The rows hold 12 crystals of space group P3m1 that contain carbon. Their lattice parameter a and formation energy are calculated values, obtained with PET-OMat-S in UPET.

| crystal | a (Å) | formation energy (eV/atom) |
|---|---|---|
| VW3CN3 | 2.86 | −0.4300 |
| Ta2NbCN2 | 2.99 | −0.9200 |
| HfCrC | 3.08 | −0.2941 |
| ZrV2CN2 | 3.09 | −0.9762 |
| HfTi3Al2C2 | 3.12 | −0.7116 |
| Ti3Nb3Al2C4 | 3.12 | −0.6881 |
| ZrSi5SnC5 | 3.18 | 0.1177 |
| ZrSi4C5 | 3.18 | −0.1005 |
| Si4SnPbC4 | 3.21 | 0.2903 |
| GePbC2 | 3.33 | 1.0276 |
| SiGeC | 3.34 | 0.3664 |
| Si3Ge4C | 3.78 | 0.3277 |

Sort the rows by formation energy, and the lattice parameter a mostly rises along with it. VW3CN3 and ZrV2CN2 go against this. VW3CN3 has the higher formation energy (−0.4300 eV/atom against −0.9762 eV/atom) but the smaller lattice parameter a (2.86 Å against 3.09 Å). Split the table. The 3 crystals that contain germanium average 3.48 Å in lattice parameter a, the remaining ones 3.09 Å. The largest lattice parameter a belongs to Si3Ge4C (3.78 Å), and the smallest lattice parameter a to VW3CN3 (2.86 Å).